### Calculated values: density and maximum zone-centre phonon frequency without LO shift of crystals that contain selenium

The table lists density and maximum zone-centre phonon frequency without LO shift for 7 crystals that contain selenium. All values were calculated with MACE-MPA-0 in MACE.

```
crystal              density (g/cm³)  max. phonon at Γ, no LO shift (cm⁻¹)
Sc2PbB2Se7 (R32)               3.481                                 653.4
KGaSeO (Pmm2)                  3.741                                 438.2
ZnSnSeS (R3m)                  4.306                                 271.1
Ga3AuAs2Se2 (P-4m2)            5.985                                 244.7
Y2MgSe4 (spinel)               4.269                                 224.1
KInSe2 (I-42d)                 3.775                                 206.1
HfVSe4 (Pc)                    7.054                                 202.4
```

Most pairs of crystals follow one pattern. The one with the higher density has the lower maximum zone-centre phonon frequency without LO shift. An exception is ZnSnSeS. It has a higher density than KInSe2 (4.306 g/cm³ and 3.775 g/cm³), yet a higher maximum zone-centre phonon frequency without LO shift (271.1 cm⁻¹ and 206.1 cm⁻¹). Of these crystals, HfVSe4 has the highest density, at 7.054 g/cm³. Sc2PbB2Se7 has the lowest density, at 3.481 g/cm³.